### Minimum direct gap, mean nearest-neighbour distance and electron affinity computed for films that contain lead

The table lists the minimum direct gap, mean nearest-neighbour distance and electron affinity of 10 films that contain lead, calculated with r2SCAN in VASP.

| crystal | crystal structure | film | minimum direct gap (eV) | mean nearest-neighbour distance (Å) | electron affinity (eV) |
|---|---|---|---|---|---|
| Pb3TeSe2(010) | C2/c | 19.8 Å | 0.65 | 3.0171 | 4.2 |
| CdPb2S3(100) | Immm | 4.0 Å | 2.44 | 2.5690 | 2.8 |
| Pb2SeS(100) | P4/nmm | 4.3 Å | 2.04 | 2.7721 | 3.1 |
| CdSnPbTe3(11-20) | P3m1 | 4.4 Å | 1.41 | 2.9092 | 3.9 |
| Pb5SeS4(100) | C2/m | 12.3 Å | 1.26 | 2.7773 | 3.7 |
| Ca2PbO4(010) | Pbam | 9.7 Å | 2.27 | 2.2056 | 3.3 |
| SnPbTe2(110) | P4/mmm | 19.4 Å | 0.77 | 3.0886 | 3.5 |
| MgPbS2(010) | Pmmn | 14.2 Å | 1.90 | 2.6554 | 3.1 |
| ZnPbSeS(10-10) | P6_3mc | 10.2 Å | 1.60 | 2.4897 | 4.0 |
| PbF2(001) | P4_12_12 | 6.0 Å | 4.76 | 2.3307 | 1.7 |

The mean nearest-neighbour distance ranges from 2.2056 Å for Ca2PbO4(010) to 3.0886 Å for SnPbTe2(110). There is a tendency for the minimum direct gap to be smaller when the mean nearest-neighbour distance is larger. The tendency does not hold for Pb2SeS(100) and ZnPbSeS(10-10). Although Pb2SeS(100) has a larger mean nearest-neighbour distance (2.7721 Å against 2.4897 Å), its minimum direct gap of 2.04 eV is larger than the 1.60 eV of ZnPbSeS(10-10).